We calculate the refractive index at 193 nm and extinction coefficient at 589 nm of 19 crystals of three elements with r2SCAN in VASP 6.6.1 and collect the values in the table below.

| crystal | structure | refractive index at 193 nm | extinction coefficient at 589 nm |
|---|---|---|---|
| Ga8AgAu | C222 | 0.55 | 5.862 |
| V2Ni5Pd5 | Pmmm | 1.08 | 5.232 |
| CoNi6Sn | P4/mmm | 1.38 | 4.186 |
| Pb3Te2Se | I4/mmm | 1.30 | 3.266 |
| Ta3NbAl12 | Im-3m | 1.72 | 3.086 |
| ZrV3N4 | Pm-3m | 1.99 | 2.426 |
| VAuO3 | R-3 | 1.83 | 1.486 |
| Ca3SiO | Pm-3m | 1.24 | 0.881 |
| Ta2PdO6 | Cmmm | 1.72 | 0.452 |
| TiSnH6 | Fm-3m | 1.93 | 0.234 |
| CdSiP2 | P-4m2 | 1.64 | 0.177 |
| ScB3N4 | Amm2 | 2.42 | 0.078 |
| ZrPdF6 | R-3 | 1.34 | 0.009 |
| Nb2MoO8 | Cmm2 | 1.34 | 0.001 |
| TiSnO3 | P4mm | 2.70 | 0.000 |
| SrSnO3 | I4/mcm | 2.30 | 0.000 |
| Ta2ZnO6 | P4_2/mnm | 1.86 | 0.000 |
| GdGaO3 | cubic perovskite | 2.50 | 0.000 |
| Ca2GeO4 | I4/mmm | 2.51 | 0.000 |

Ga8AgAu shows the lowest refractive index at 193 nm, 0.55, and TiSnO3 the highest, 2.70. The refractive index at 193 nm and the extinction coefficient at 589 nm largely move in opposite directions. ZrV3N4 and Nb2MoO8 go against this tendency: ZrV3N4 has the higher refractive index at 193 nm (1.99 against 1.34), yet its extinction coefficient at 589 nm is higher (2.426 against 0.001).